**Calculated minimum optical phonon frequency, volume per atom and maximum zone-centre phonon frequency without LO shift for crystals of space group P3m1**

For 13 crystals of space group P3m1 we calculated the minimum optical phonon frequency, volume per atom and maximum zone-centre phonon frequency without LO shift with PBEsol, using VASP 6.6.1, and the results are collected in the table below.

| crystal | min. optical phonon at Γ (cm⁻¹) | volume per atom (Å³) | max. phonon at Γ, no LO shift (cm⁻¹) |
|---|---|---|---|
| B3P2N | 199.2 | 9.7 | 979.2 |
| YGa2InN4 | 52.1 | 14.0 | 659.3 |
| Al3NiCu | 165.8 | 14.0 | 385.8 |
| HgSiCS | 40.8 | 15.7 | 647.0 |
| InCuAg2 | 54.8 | 16.9 | 195.4 |
| Al2InBP4 | 49.3 | 19.3 | 675.8 |
| LiCuBrCl | 35.2 | 20.9 | 373.5 |
| Zn3BeSe4 | 40.9 | 21.1 | 512.4 |
| CdS | 22.4 | 24.8 | 296.8 |
| Cd2HgS3 | 28.3 | 25.0 | 291.1 |
| Mg4Hg2Te3Se3 | 17.9 | 30.3 | 305.4 |
| NaSbTe2 | 37.6 | 38.1 | 179.7 |
| CdPbTe2 | 10.0 | 39.5 | 143.0 |

At one end of the range sits CdPbTe2, whose volume per atom is 39.5 Å³, and at the other end sits B3P2N, with 9.7 Å³. The minimum optical phonon frequency tends to run against the volume per atom, being lower for most crystals whose volume per atom is larger. NaSbTe2 and CdS run against this tendency. Although the volume per atom of NaSbTe2 is larger, 38.1 Å³ as against 24.8 Å³, its minimum optical phonon frequency (37.6 cm⁻¹) is higher than that of CdS (22.4 cm⁻¹).